Calculated density and volume per atom of crystals that contain gallium

These are my PET-MAD-S 1.6 results from UPET 0.3.1 for 12 crystals that contain gallium, listing the density and volume per atom of each.

```
crystal      structure  density (g/cm³)  volume per atom (Å³)
BaGaAg2           R-3m            6.665                 26.33
AlGaSbAs            Cm            4.700                 25.91
GaAuSe2           P3m1            6.910                 25.51
Y2GaPb2As         Amm2            7.994                 25.51
Ga3AlAs4            Pm            4.864                 22.87
AlGaNi2        Heusler            7.531                 11.80
Zn2GaAgSe4       I-42m            5.454                 23.76
Ga3Te2S          P-3m1            6.042                 22.74
AlGaIn2P4         P3m1            4.061                 23.01
AlGaIn8As10         Pm            5.369                 27.29
CaLiGaAs2         P3m1            4.163                 21.27
AlGa5N6           P3m1            5.671                 11.21
```

Of all the entries, Y2GaPb2As comes out with the highest density (7.994 g/cm³), while the lowest density belongs to AlGaIn2P4 (4.061 g/cm³). The density tells you little about the volume per atom in this table. I don't see a consistent pattern. For reference, I used density = mean atomic mass / volume per atom, with mass in u and volume in Å³, and a factor of 1.6605 to convert to g/cm³.

As a caveat, this kind of calculation can't tell which of these crystals can be made, and a few exist only on paper.